Calculations with SevenNet-l3i5+D3(BJ) in SevenNet 0.13.0 give the minimum optical phonon frequency, mean nearest-neighbour distance and maximum zone-centre phonon frequency without LO shift of the 8 crystals of space group I4mm that contain oxygen listed in the table below.

\begin{tabular}{lrrr}
\hline
crystal & min. optical phonon at Γ (cm⁻¹) & mean nearest-neighbour distance (Å) & max. phonon at Γ, no LO shift (cm⁻¹) \\
\hline
TaSbO5 & -141 & 1.91 & 997.66 \\
LaScZnO4 & -193 & 1.98 & 695.71 \\
CaLaScO4 & -187 & 2.03 & 699.28 \\
LaScCdO4 & -175 & 2.03 & 656.88 \\
ZnSnO2 & 130 & 2.09 & 464.51 \\
ZnSn3O4 & 77 & 2.11 & 530.20 \\
Sr3HfTiO7 & -152 & 2.13 & 688.33 \\
Sr2Ca2BiSbO & 55 & 2.77 & 288.26 \\
\hline
\end{tabular}

- Of all the crystals in the table, Sr2Ca2BiSbO has the largest mean nearest-neighbour distance, 2.77 Å, and TaSbO5 the smallest, 1.91 Å.
- A higher maximum zone-centre phonon frequency without LO shift mostly goes together with a smaller mean nearest-neighbour distance in this table, although some crystals depart from this.
- One departure from the rule is found in Sr3HfTiO7, whose maximum zone-centre phonon frequency without LO shift of 688.33 cm⁻¹ is higher than the 464.51 cm⁻¹ of ZnSnO2, while its mean nearest-neighbour distance of 2.13 Å is larger than the 2.09 Å of ZnSnO2.

Where a frequency in the table carries a minus sign, the frequency is in fact imaginary. This indicates that the crystal is not stable in the structure used for the calculation. These calculations do not tell us whether every crystal listed can be made. Some of them have so far existed only on paper.